9 crystals that contain gallium listed. Their elastic constant C33, minimum optical phonon frequency and elastic constant C12 were calculated with MACE-MPA-0, run in MACE.

```
crystal     structure  C33 (GPa)  min. optical phonon at Γ (cm⁻¹)  C12 (GPa)
Al5Ga5P2C6       P3m1        251                             38.6       96.4
YSc2GaN4       I4/mmm        351                           -135.0       88.7
Sc2AlGaP4        P3m1        105                             18.1       44.2
Ga2TeS           R-3m         85                            -50.4       52.1
Cs2GaAgCl6      P-3m1         34                             31.0        8.6
Ba2NbGaO6      P4/mmm        181                            -66.7       88.1
GaSb2P3         P-6m2         65                             51.0       59.0
ScGaIn2O6       P-6m2        229                             75.2      140.6
ScGaN2O8          P-4         49                             19.9       16.2
```

For elastic constant C33, YSc2GaN4 is at the top with 351 GPa and Cs2GaAgCl6 at the bottom with 34 GPa. Sorting by elastic constant C12 roughly sorts by elastic constant C33 too. A higher elastic constant C12 mostly goes with a higher elastic constant C33.

Compare GaSb2P3 and Sc2AlGaP4. GaSb2P3 has the higher elastic constant C12, 59.0 GPa against 44.2 GPa. But its elastic constant C33 is lower, 65 GPa against 105 GPa. Another exception: ScGaIn2O6 against YSc2GaN4. The elastic constant C12 of ScGaIn2O6 is higher, 140.6 GPa against 88.7 GPa. Its elastic constant C33 is still lower, 229 GPa against 351 GPa.

Negative values in the phonon table are imaginary frequencies. The structure is not stable in this form. Whether each of these crystals can be made is open. These calculations don't answer it, and some crystals exist only on paper.